Calculations with HSE06+BSE in VASP give the exciton binding energy and energy of the first bright exciton of the 7 crystals that contain rubidium listed below. Before these calculations, all structures were relaxed with a different method, r2SCAN. Mean atomic masses are given by the formula of each crystal and are not results of the calculations.

```json
[
  {"crystal": "Rb2Te (antifluorite)", "binding energy of the lowest direct exciton (eV)": 0.6, "first bright exciton (eV)": 2.295, "mean atomic mass (u)": 100},
  {"crystal": "Rb2Se (antifluorite)", "binding energy of the lowest direct exciton (eV)": 0.6, "first bright exciton (eV)": 2.379, "mean atomic mass (u)": 83},
  {"crystal": "Rb2O (antifluorite)", "binding energy of the lowest direct exciton (eV)": 0.6, "first bright exciton (eV)": 2.731, "mean atomic mass (u)": 62},
  {"crystal": "Rb2SeCl6 (Fm-3m)", "binding energy of the lowest direct exciton (eV)": 1.0, "first bright exciton (eV)": 2.718, "mean atomic mass (u)": 51},
  {"crystal": "RbZnF3 (cubic perovskite)", "binding energy of the lowest direct exciton (eV)": 1.1, "first bright exciton (eV)": 6.795, "mean atomic mass (u)": 42},
  {"crystal": "Rb2SnCl6 (Fm-3m)", "binding energy of the lowest direct exciton (eV)": 1.3, "first bright exciton (eV)": 3.191, "mean atomic mass (u)": 56},
  {"crystal": "RbAlC2O6 (R-3)", "binding energy of the lowest direct exciton (eV)": 3.1, "first bright exciton (eV)": 5.893, "mean atomic mass (u)": 23}
]
```

In general, the mean atomic mass is lower where the exciton binding energy is larger, though not in every case. The tendency does not hold for Rb2SnCl6 and Rb2SeCl6. The exciton binding energy of Rb2SnCl6 is larger (1.3 eV against 1.0 eV), but its mean atomic mass is higher (56 u against 51 u).